### Ionisation energy and band gap of films with (110) faces that contain arsenic

For 8 films with (110) faces that contain arsenic, the ionisation energy and band gap were calculated with GPAW 26.7.0 at the HSE06@PBE level and are given in the table. The geometries were taken from earlier relaxations with PBE.

| crystal | crystal structure | film | ionisation energy (eV) | band gap (eV) |
|---|---|---|---|---|
| In5Sb2As3(110) | – | 11 Å, Sb at the surface | 4.8 | 0.8 |
| Ga3Sb2As(110) | – | 13 Å, As at the surface | 4.9 | 0.8 |
| Al3SbAs2(110) | – | 12 Å, Sb at the surface | 5.1 | 1.1 |
| CdSiAs2(110) | I-42d | 6.3 Å | 5.5 | 1.0 |
| MgSnAs2(110) | I-42d | 8.7 Å | 5.5 | 1.4 |
| AlAs(110) | zinc blende | 18.2 Å | 5.7 | 1.6 |
| Cd2As2O7(110) | C2/m | 11.1 Å | 8.6 | 3.5 |
| Mg2As2O7(110) | C2/m | 5.2 Å | 9.1 | 5.0 |

Crystals with a larger band gap mostly also have a higher ionisation energy. One exception is Al3SbAs2(110). Its band gap is larger than that of CdSiAs2(110) (1.1 eV against 1.0 eV), but its ionisation energy, 5.1 eV, is lower than that of CdSiAs2(110), 5.5 eV.